### Lattice parameter c, density and volume per atom of crystals of space group R32 that contain molybdenum

The values in the following table are lattice parameter c, density and volume per atom for 8 crystals of space group R32 that contain molybdenum, all computed with r2SCAN in the unnamed code.

| crystal | c (Å) | density (g/cm³) | volume per atom (Å³) |
|---|---|---|---|
| Al5Mo | 13.1144 | 4.220 | 15.14 |
| Ti3Al2Mo3 | 8.6228 | 6.421 | 15.69 |
| Nb3Al2Mo3 | 8.7422 | 7.934 | 16.23 |
| VMo2N3 | 8.3067 | 8.242 | 9.57 |
| Al2Ru3Mo3 | 8.4133 | 9.229 | 14.51 |
| TaMo2N3 | 8.5310 | 11.124 | 10.32 |
| Al2W3Mo3 | 8.5866 | 12.172 | 15.23 |
| W5Mo3 | 8.7352 | 15.615 | 16.05 |

Crystals with a larger volume per atom tend to have a larger lattice parameter c as well, though not in every case. For Ti3Al2Mo3 and Al5Mo the order is different: Ti3Al2Mo3 has the larger volume per atom (15.69 Å³ versus 15.14 Å³), while its lattice parameter c (8.6228 Å) is smaller than that of Al5Mo (13.1144 Å). Although Al5Mo and Al2W3Mo3 share nearly the same volume per atom (15.14 Å³, 15.23 Å³), they differ clearly in lattice parameter c (13.1144 Å, 8.5866 Å).